Calculations with PBE+D3 in GPAW gave the formation energy and volume per atom of 11 crystals that contain arsenic, which are collected in the table. Mean atomic masses follow from the formulas alone and are not part of the computed results.

| crystal | structure | formation energy (eV/atom) | mean atomic mass (u) | volume per atom (Å³) |
|---|---|---|---|---|
| AlGaSbAs | P3m1 | -0.228 | 73.35 | 26.5 |
| Al2AsP | P3m1 | -0.548 | 39.96 | 21.9 |
| AlGa2As3 | P3m1 | -0.395 | 65.20 | 23.4 |
| Al2GaAs3 | I-4m2 | -0.438 | 58.08 | 23.3 |
| GaInSbAs | P3m1 | -0.207 | 95.31 | 29.0 |
| Al2SbAs | P3m1 | -0.278 | 62.66 | 26.3 |
| SiAs2O7 | P6_3/m | -1.493 | 28.99 | 13.3 |
| GaInAs2 | R3m | -0.280 | 83.60 | 26.1 |
| InBSbAs | P3m1 | 0.212 | 80.58 | 23.0 |
| Al4SbAs3 | Amm2 | -0.372 | 56.81 | 24.7 |
| Ga4SbAs2P | Pm | -0.299 | 72.68 | 24.1 |

The formation energy ranges from -1.493 eV/atom for SiAs2O7 to 0.212 eV/atom for InBSbAs. The data show that a higher mean atomic mass is usually found alongside a higher formation energy. Compared with GaInAs2, AlGaSbAs has a higher formation energy, -0.228 eV/atom against -0.280 eV/atom. Its mean atomic mass, however, is lower: 73.35 u against 83.60 u. Averaged over the 6 crystals that contain antimony, the formation energy is -0.195 eV/atom, against -0.631 eV/atom for the remaining crystals.